### Crystals that contain aluminium: volumes per atom

Using GPAW with r2SCAN, the volumes per atom were calculated for 9 crystals that contain aluminium, and the results are collected in the table below. The column with the mean atomic mass follows from the formula alone and is not a calculated result.

```
crystal	structure	mean atomic mass (u)	volume per atom (Å³)
Al3Ge2	P4/mbm	45	17.558
AlGa7P8	P3m1	48	20.569
AlSb	zinc blende	74	29.375
InAlSb2	P-4m2	96	32.062
Al4CuRh	Cmmm	46	16.502
AlBAs2	P-3m1	47	15.293
AlIn3SbAs3	Amm2	90	28.487
YAlO3	Cm	33	12.364
Al2Mo	Cmmm	50	15.066
```

There is a general tendency for the mean atomic mass and the volume per atom to rise together, so a higher mean atomic mass usually comes with a larger volume per atom. Al2Mo and Al3Ge2 go against this tendency. Al2Mo has the higher mean atomic mass of the two (50 u against 45 u), but its volume per atom (15.066 Å³) is smaller than that of Al3Ge2 (17.558 Å³). Looking at the volume per atom, the two ends of the range are InAlSb2 with 32.062 Å³ and YAlO3 with 12.364 Å³.